# Density, volume per atom and formation energy for a set of crystals that contain silver

The table lists 12 crystals that contain silver with their density, volume per atom and formation energy. All values were calculated with PBEsol in VASP 6.6.1.

<table>
<tr><th>crystal</th><th>structure</th><th>density (g/cm³)</th><th>volume per atom (Å³)</th><th>formation energy (eV/atom)</th></tr>
<tr><td>Ag2HgSnSe3S</td><td>Cm</td><td>6.3</td><td>26.448</td><td>-0.21</td></tr>
<tr><td>Ca2AlAgTe4</td><td>I-42m</td><td>4.2</td><td>36.063</td><td>-0.77</td></tr>
<tr><td>AgAu5Pt6</td><td>I4mm</td><td>19.7</td><td>15.926</td><td>0.01</td></tr>
<tr><td>SrAg2Sn2</td><td>I4/mmm</td><td>7.2</td><td>24.870</td><td>-0.40</td></tr>
<tr><td>Mg2GaAgSe4</td><td>Pmn2_1</td><td>4.5</td><td>25.262</td><td>-0.81</td></tr>
<tr><td>CuAg5Sn6</td><td>P-3m1</td><td>8.4</td><td>21.716</td><td>-0.02</td></tr>
<tr><td>InCu4Ag</td><td>P-6m2</td><td>9.4</td><td>14.052</td><td>0.12</td></tr>
<tr><td>InAgAu</td><td>R3m</td><td>12.4</td><td>18.716</td><td>-0.01</td></tr>
<tr><td>Cu3Ag3Au2</td><td>P4mm</td><td>12.8</td><td>14.778</td><td>-0.02</td></tr>
<tr><td>Nb4Zn2Al6AgSi3</td><td>Pmm2</td><td>5.8</td><td>15.304</td><td>-0.31</td></tr>
<tr><td>AgS4Br</td><td>I4_1/a</td><td>3.5</td><td>25.081</td><td>0.25</td></tr>
<tr><td>TaAg</td><td>Cmmm</td><td>14.1</td><td>17.025</td><td>0.32</td></tr>
</table>

Ca2AlAgTe4 has the largest volume per atom in the table, 36.063 Å³. InCu4Ag has the smallest, 14.052 Å³. The table shows a trend. When the volume per atom is larger, the density is mostly lower.

Compare AgAu5Pt6 and InCu4Ag: volume per atom 15.926 Å³ and 14.052 Å³, density 19.7 g/cm³ and 9.4 g/cm³. Here the crystal with the larger volume per atom has the higher density, against the trend. Compared with InCu4Ag, the crystal AgAu5Pt6 gives each atom more room. It is still denser. The whole reason lies in the mean atomic mass, which is 188.60 u for AgAu5Pt6 and only 79.48 u for InCu4Ag. Density is that mass divided by the volume per atom. Of the crystals here, 3 contain gold. For them the mean volume per atom is 16.473 Å³, against 22.869 Å³ for the others. Some of these crystals exist only on paper. Calculations like these do not show which ones can be made.